### The work function and density of states near the Fermi level of films that contain tungsten from calculation

Below are the work function and density of states near the Fermi level of 9 films that contain tungsten. They were calculated, not measured. The method was PBEsol, and the program was SIESTA. Structures were not relaxed in this step. They had been relaxed beforehand with r2SCAN.

```
crystal,crystal structure,film,work function (eV),DOS within 0.2 eV of the Fermi level (states/eV per atom)
CuPt2W(110),P4/mmm,5.9 Å,4.9,0.6
WP(001),Pnma,12.5 Å,4.8,0.5
WMo(100),C2/m,4.4 Å,4.3,1.0
W2MoSi4Ge2(100),Fmm2,6.9 Å,4.3,0.7
W2MoSi5Ge(010),Cm,9.1 Å,4.3,0.5
TaW6(10-10),R-3,6.8 Å,4.2,0.9
NbWSi2Ge2(100),C2/m,16.3 Å,4.2,0.5
TiCu2AgW(110),I4mm,5.7 Å,3.9,1.3
WMoN(100),I-4m2,8.5 Å,3.9,0.5
```

Sorting the crystals by work function does not put them in any clear order of density of states near the Fermi level.